The table below lists the electron affinity, band gap and ionisation energy of 17 sheets that contain bismuth, as I calculated them with PBE0@PBE in GPAW. For the structures I relied on a prior relaxation with PBE+D3(BJ).

| crystal | form | electron affinity (eV) | band gap (eV) | ionisation energy (eV) |
|---|---|---|---|---|
| BiSbI6 | single layer | 3.380 | 3.6 | 7.0 |
| LiBiBr2Cl2 | 2 layers | 3.384 | 4.4 | 7.8 |
| BiI3 | 2 layers | 3.419 | 3.8 | 7.3 |
| BiSbBr6 | single layer | 3.643 | 4.0 | 7.7 |
| Bi3SbTe6 | single layer | 3.833 | 2.0 | 5.8 |
| BiSbTe2S | single layer | 3.864 | 1.8 | 5.6 |
| BiSb3Te4Se2 | single layer | 3.869 | 1.6 | 5.5 |
| LiBiCl4 | single layer | 3.928 | 4.6 | 8.5 |
| Bi5SbTe9 | 2 layers | 3.981 | 1.3 | 5.3 |
| Bi2Te2S | single layer | 3.994 | 2.1 | 6.1 |
| Bi2Te3 | 2 layers | 4.018 | 1.3 | 5.4 |
| BiSbTeSe2 | turned 180°, Se over Sb | 4.219 | 1.5 | 5.7 |
| Bi2Te2Se | 2 layers | 4.261 | 1.2 | 5.5 |
| Bi2TeSe2 | parallel, Se over Se | 4.270 | 2.0 | 6.3 |
| Bi4Te2Se3S | 2 layers | 4.477 | 1.2 | 5.7 |
| Bi4Se3S3 | 2 layers | 4.763 | 1.6 | 6.4 |
| Bi2Se3 | 3 layers | 4.779 | 1.2 | 6.0 |

I find that a larger band gap usually goes with a smaller electron affinity here. One deviation concerns Bi2TeSe2 and Bi5SbTe9: with 2.0 eV against 1.3 eV, Bi2TeSe2 has the larger band gap, yet its electron affinity, 4.270 eV, is larger than the 3.981 eV of Bi5SbTe9. The same break occurs between LiBiCl4 and BiSbI6, too. In my data LiBiCl4 has a band gap of 4.6 eV and BiSbI6 one of 3.6 eV, so the band gap of LiBiCl4 is larger. Even so, the electron affinity of LiBiCl4 comes out at 3.928 eV, which is larger than the 3.380 eV of BiSbI6. The electron affinity ranges from 3.380 eV for BiSbI6 to 4.779 eV for Bi2Se3.